**Crystals of space group Imm2 that contain sulfur: band gaps**

Calculated band gaps are given for 13 crystals of space group Imm2 that contain sulfur, using HSE06@PBE as implemented in GPAW 26.7.0. Crystal structures were relaxed beforehand with r2SCAN. No calculation enters the mean atomic mass, which is fixed by the formula.

```
crystal     mean atomic mass (u)  band gap (eV)
BaSrSn2S6                   65.5            0.6
Na2Bi2SO3                   68.0            2.2
K4HfCS6                     44.9            3.0
Zn3SeS2                     56.5            2.8
MgZn4S5                     44.6            3.5
Cd5SeS4                     76.9            1.7
Zn3TeSeS                    72.5            2.0
ZnCd4Se2S3                  76.9            1.6
Zn2BeTeS2                   55.2            2.2
Cd3TeSeS                    96.0            1.2
Na3LiZn2S4                  33.5            2.5
MgCd2S3                     57.6            2.7
Na2Bi2S3O                   72.0            0.4
```

- A higher mean atomic mass mostly goes with a smaller band gap, though not in every case.
- Compared with BaSrSn2S6, Cd5SeS4 has a higher mean atomic mass (76.9 u versus 65.5 u) and yet a larger band gap (1.7 eV versus 0.6 eV).
- A further exception is ZnCd4Se2S3: its mean atomic mass of 76.9 u is higher than the 72.0 u of Na2Bi2S3O, yet its band gap of 1.6 eV is larger than that of Na2Bi2S3O (0.4 eV).
- We find the smallest band gap for Na2Bi2S3O, 0.4 eV, and the largest for MgZn4S5, 3.5 eV.
- The mean atomic mass barely separates Zn3TeSeS (72.5 u) from Na2Bi2S3O (72.0 u), whereas the band gap does (2.0 eV versus 0.4 eV).